For each of 17 crystals of space group P4/mmm, the volume per atom and density of states near the Fermi level were calculated with PBE, using VASP, and are entered in the table.

```
crystal,volume per atom (Å³),DOS within 0.2 eV of the Fermi level (states/eV per atom)
ZnPt6Si,14.98,0.7
Nb2SiC,14.18,0.5
Al2RhMo,14.43,0.6
KGdRu2S6,20.33,0.9
Hf3Mn,19.00,1.3
TiNbCN,10.47,0.4
LuYSn6,26.07,0.5
NbCoRu2,13.87,1.2
Rh6SiGe,13.91,1.2
MnSn,18.71,0.7
HfWN2,10.95,0.5
TiVCN,9.40,0.6
NaInS,27.94,0.3
NiCu5,11.78,0.5
MoSiGe,14.48,0.2
Sc2PCl3,22.94,0.3
Mg2SnPCl3,23.76,0.1
```

No clear trend links the density of states near the Fermi level to the volume per atom here. For the 3 entries that contain nitrogen, the mean volume per atom comes to 10.27 Å³, against 18.31 Å³ for the others.

Although Nb2SiC and Rh6SiGe are close in volume per atom, at 14.18 Å³ and 13.91 Å³, their densities of states near the Fermi level of 0.5 states/eV per atom and 1.2 states/eV per atom are well apart. The largest volume per atom in the table is that of NaInS (27.94 Å³), the smallest that of TiVCN (9.40 Å³).